Results for crystals that contain nitrogen: transverse speed of sound and basal-plane phonon-limited resistivity at 300 K

The table lists the transverse speed of sound and basal-plane phonon-limited resistivity at 300 K of 7 crystals that contain nitrogen, calculated with PBEsol in the unnamed code.

\begin{tabular}{lrrr}
\hline
crystal & structure & transverse speed of sound (km/s) & basal-plane phonon-limited resistivity at 300 K (μΩ cm) \\
\hline
Ti2Mo2CN & I-4m2 & 3.710 & 77 \\
Zr3N & R-3c & 3.200 & 65 \\
Hf4CN2 & I4/mmm & 3.043 & 33 \\
HfTiN2 & R3m & 3.278 & 22 \\
ZrHf2TiN4 & P4mm & 4.027 & 20 \\
HfNbCN & P4/mmm & 4.173 & 17 \\
VMo3N4 & P-3m1 & 5.253 & 16 \\
\hline
\end{tabular}

A higher transverse speed of sound mostly goes with a lower basal-plane phonon-limited resistivity at 300 K. Ti2Mo2CN departs from this trend: its transverse speed of sound of 3.710 km/s exceeds the 3.043 km/s of Hf4CN2, yet its basal-plane phonon-limited resistivity at 300 K of 77 μΩ cm is higher than the 33 μΩ cm of Hf4CN2. The highest transverse speed of sound belongs to VMo3N4 (5.253 km/s), the lowest to Hf4CN2 (3.043 km/s).